Point defects in crystals that contain nitrogen: calculated maximum gap near the Fermi level and substitution energy

Below are 12 point defects in crystals that contain nitrogen. For each one, ABINIT calculations at the PBE level give the maximum gap near the Fermi level and substitution energy shown.

| crystal | crystal structure | defect | max. gap near the Fermi level (eV) | substitution energy (eV) |
|---|---|---|---|---|
| Ga2InN3 | R3 | Al-doped, cell of 24 atoms | 1.1 | -3.273 |
| Sc2InN3 | I4/mmm | O-doped, cell of 30 atoms | 0.7 | -2.459 |
| Hf3N4 | I-43d | O-doped, cell of 28 atoms | 1.2 | -1.752 |
| Si3N4 | P31c | Al-doped, cell of 28 atoms | 4.6 | 1.408 |
| Ga6AsN5 | P31m | Ge-doped, cell of 36 atoms | 0.6 | 1.766 |
| Zr3Si3N8 | R3 | Ge-doped, cell of 28 atoms | 1.9 | 1.794 |
| Al5GaN6 | R3 | Si-doped, cell of 48 atoms | 3.5 | 2.840 |
| Ge2SiN4 | P2_1/m | C-doped, cell of 28 atoms | 1.7 | 2.841 |
| Si5GeN8 | Pm | C-doped, cell of 28 atoms | 2.1 | 3.033 |
| LiSi2N3 | Cmc2_1 | Ga-doped, cell of 36 atoms | 4.8 | 3.823 |
| YAl4GaN6 | Cm | Ge-doped, cell of 24 atoms | 1.9 | 3.975 |
| InAlN2 | P3m1 | Hg-doped, cell of 36 atoms | 0.6 | 5.569 |

In this table the substitution energy does not follow the maximum gap near the Fermi level in any clear way. Averaged over the 3 crystals that contain aluminium, the substitution energy comes to 4.128 eV. The other crystals give a mean of 0.798 eV.